### Calculated change in volume per atom and density of states near the Fermi level for point defects in crystals that contain lithium

Below are the change in volume per atom and density of states near the Fermi level of 15 point defects in crystals that contain lithium. All values come from PBEsol calculations run in VASP.

| crystal | crystal structure | defect | change in volume (%) | DOS within 0.4 eV of the Fermi level (states/eV per atom) |
|---|---|---|---|---|
| LiAlGe | half-Heusler | P-doped, cell of 48 atoms | -0.854 | 0.1 |
| Li3Ti4O8 | C2/m | 12.5% Hf | 2.327 | 0.3 |
| Li2GaIr | F-43m | Zn-doped, cell of 32 atoms | 0.108 | 0.3 |
| Li3Ag3Sn2 | Pmmm | 16.7% Zn | -0.493 | 0.3 |
| Li6Tl5Cd | P3m1 | Sn-doped, cell of 36 atoms | -0.207 | 0.3 |
| Li6AlCu | P-6m2 | 16.7% Ag | -5.341 | 0.3 |
| LiHg | CsCl type | Y-doped, cell of 32 atoms | 3.976 | 0.3 |
| LiAg3 | I4/mmm | 16.7% Ni | -5.969 | 0.4 |
| LiMg7 | P-6m2 | Pb-doped, cell of 24 atoms | 0.720 | 0.4 |
| Li2RuSb2 | Cmcm | 12.5% Sn | -0.577 | 0.5 |
| LiCo2S2O2 | Cm | 25% P | 8.245 | 0.5 |
| LiFeP | P4/nmm | 25% Sb | 7.944 | 0.5 |
| LiSc2Pt | Heusler | Ti-doped, cell of 32 atoms | -0.905 | 0.7 |
| NaLiPd6 | C2/m | 4.17% Pt, +2% biaxial strain in the (001) plane | 0.130 | 1.0 |
| LiYZrHf | P3m1 | 11.1% Ta | -0.993 | 1.1 |

No consistent trend links the density of states near the Fermi level to the change in volume per atom across these crystals. Across the table, LiCo2S2O2 with 25% P is at the top end of the change in volume per atom range with 8.245 %, and LiAg3 with 16.7% Ni is at the bottom end with -5.969 %.